Crystals of space group I-4 and their calculated linear thermal expansion coefficient at 300 K, Grüneisen parameter, Young's modulus and bulk modulus

The table lists the linear thermal expansion coefficient at 300 K, Grüneisen parameter, Young's modulus and bulk modulus of 15 crystals of space group I-4. All values were calculated with PET-OMAD-S in UPET.

<table>
<tr><th>crystal</th><th>linear thermal expansion at 300 K (×10⁻⁶/K)</th><th>Grüneisen parameter at 300 K</th><th>Young's modulus (GPa)</th><th>bulk modulus (GPa)</th></tr>
<tr><td>BaMo2PbO8</td><td>16.8</td><td>1.54</td><td>57</td><td>64.55</td></tr>
<tr><td>WMoPb2O8</td><td>15.9</td><td>1.48</td><td>65</td><td>70.09</td></tr>
<tr><td>BaW2PbO8</td><td>15.5</td><td>1.44</td><td>60</td><td>65.03</td></tr>
<tr><td>Ca2WMoO8</td><td>13.1</td><td>1.30</td><td>88</td><td>81.70</td></tr>
<tr><td>SrMo2PbO8</td><td>14.0</td><td>1.29</td><td>75</td><td>69.29</td></tr>
<tr><td>Ba2WMoO8</td><td>13.6</td><td>1.23</td><td>65</td><td>60.03</td></tr>
<tr><td>LiGa2AgTe4</td><td>11.2</td><td>0.91</td><td>40</td><td>36.20</td></tr>
<tr><td>AlInCu2Te4</td><td>8.2</td><td>0.91</td><td>54</td><td>51.71</td></tr>
<tr><td>Al2CuAgS4</td><td>5.9</td><td>0.75</td><td>67</td><td>79.91</td></tr>
<tr><td>ZnAlInSe4</td><td>10.6</td><td>0.75</td><td>53</td><td>36.08</td></tr>
<tr><td>AlGaCdS4</td><td>8.3</td><td>0.61</td><td>59</td><td>41.11</td></tr>
<tr><td>Ga2HgS4</td><td>7.4</td><td>0.51</td><td>56</td><td>38.73</td></tr>
<tr><td>ZnIn2Se4</td><td>6.8</td><td>0.45</td><td>45</td><td>33.00</td></tr>
<tr><td>AlPO4</td><td>10.0</td><td>0.34</td><td>48</td><td>19.07</td></tr>
<tr><td>BPSe4</td><td>6.2</td><td>0.32</td><td>43</td><td>28.32</td></tr>
</table>

- The data show a tendency for the bulk modulus and the Young's modulus to move together. A crystal with a higher bulk modulus mostly has a higher Young's modulus.
- One exception concerns LiGa2AgTe4 and AlPO4. Of the two, LiGa2AgTe4 has the higher bulk modulus, at 36.20 GPa compared with 19.07 GPa. Its Young's modulus of 40 GPa is nevertheless lower than the 48 GPa found for AlPO4.
- The mean bulk modulus is 69.13 GPa over the 5 crystals that contain molybdenum. Over all other crystals it is 42.92 GPa.